**Crystals with the cubic perovskite structure that contain oxygen, calculated minimum direct gap and lattice parameter a**

The table lists minimum direct gap and lattice parameter a for 18 crystals with the cubic perovskite structure that contain oxygen, calculated with PBEsol in SIESTA 5.4.2.

```
crystal,minimum direct gap (eV),a (Å)
ScBiO3,0.981,4.021
TiSnO3,1.048,3.907
PbTiO3,1.594,3.931
CsTaO3,1.750,4.090
ZrGeO3,1.780,4.093
MgSnO3,1.788,4.023
HfGeO3,1.805,4.060
RbNbO3,1.878,4.034
TiGeO3,2.057,3.844
KNbO3,2.100,3.991
ScAlO3,2.260,3.619
NaNbO3,2.318,3.952
PbZrO3,2.344,4.149
RbTaO3,2.446,4.021
LaInO3,2.461,4.142
BaZrO3,3.296,4.188
LaAlO3,3.541,3.781
SrHfO3,3.931,4.099
```

These entries show no clear dependence of the minimum direct gap on the lattice parameter a. The minimum direct gap is largest for SrHfO3 (3.931 eV) and smallest for ScBiO3 (0.981 eV). CsTaO3 and SrHfO3 have nearly the same lattice parameter a (4.090 Å and 4.099 Å) but a clearly different minimum direct gap (1.750 eV and 3.931 eV). Along NaNbO3 2.318 eV, KNbO3 2.100 eV, RbNbO3 1.878 eV, where one element descends its group, the minimum direct gap falls steadily.